### Crystals of space group I4mm: refractive index, density and birefringence

I calculated the refractive index, density and birefringence of 6 crystals of space group I4mm with PBE+D3(BJ), running VASP 6.6.1, and set out the values in the table below.

```
crystal     long-wavelength refractive index  density (g/cm³)  birefringence, extraordinary less ordinary index
Bi4Br3ClO4                              2.57             7.97                                            −0.357
Bi4BrCl3O4                              2.51             7.81                                            −0.303
La3YI4O4                                2.23             5.93                                            −0.142
LaY3I4O4                                2.22             5.65                                            −0.172
Mg3PbO4                                 1.97             4.35                                             0.030
MgSnO2                                  2.07             4.27                                            −0.012
```

No crystal in the table exceeds Bi4Br3ClO4 in density (7.97 g/cm³), and none falls below MgSnO2 (4.27 g/cm³). By and large, density and refractive index move in the same direction in this table. I note an exception in Mg3PbO4 and MgSnO2. Although Mg3PbO4 has a higher density (4.35 g/cm³) than MgSnO2 (4.27 g/cm³), its refractive index of 1.97 is lower than the 2.07 found for MgSnO2.